Density and volume per atom of crystals that contain carbon

For 18 crystals that contain carbon, the table gives the density and volume per atom as obtained from GFN1-xTB calculations carried out with tblite 0.8.0.

```
crystal,density (g/cm³),volume per atom (Å³)
Si12Sn3C (I-4m2),3.4,21.6
Si12Sn3C (P3m1),3.4,21.3
Si3Ge3SnC (P3m1),4.3,20.8
Si5C2 (Imma),2.0,20.0
Si4GeSnC2 (P3m1),3.9,17.3
Si5GeC2 (Pmm2),3.0,16.1
Si6GePb2C7 (P3m1),5.4,14.3
Ge2C3 (R3m),5.3,11.4
Ti4VCrC4 (C2/m),5.4,10.5
Ti4MoC5 (R-3m),5.8,9.9
Ti2CN (P-3m1),5.2,9.6
Ti2CN (P4/nmm),5.3,9.5
SiC2 (P3m1),3.1,9.4
Ti3CN2 (C2/c),5.4,9.4
Ti3CN2 (Cmmm),5.4,9.4
Ti4CN3 (P4/mmm),5.4,9.4
Ti7CN6 (R-3m),5.5,9.3
V4CN3 (Pmmm),6.4,8.4
```

The density and the volume per atom run roughly against each other: a higher density usually comes with a smaller volume per atom. An exception is found in Si6GePb2C7 and SiC2, where the crystal with the higher density, Si6GePb2C7 (5.4 g/cm³ against 3.1 g/cm³), has the larger volume per atom, 14.3 Å³ against 9.4 Å³. The mean atomic mass of Si6GePb2C7 is 46.23 u, while that of SiC2 is 17.37 u. This difference is why Si6GePb2C7 ends up denser than SiC2, despite its larger volume per atom, since density is the mean atomic mass divided by the volume per atom. Of the crystals listed, V4CN3 has the highest density, 6.4 g/cm³, and Si5C2 the lowest, 2.0 g/cm³. If we separate the 8 crystals that contain silicon from the others, their mean density is 3.6 g/cm³ against 5.5 g/cm³.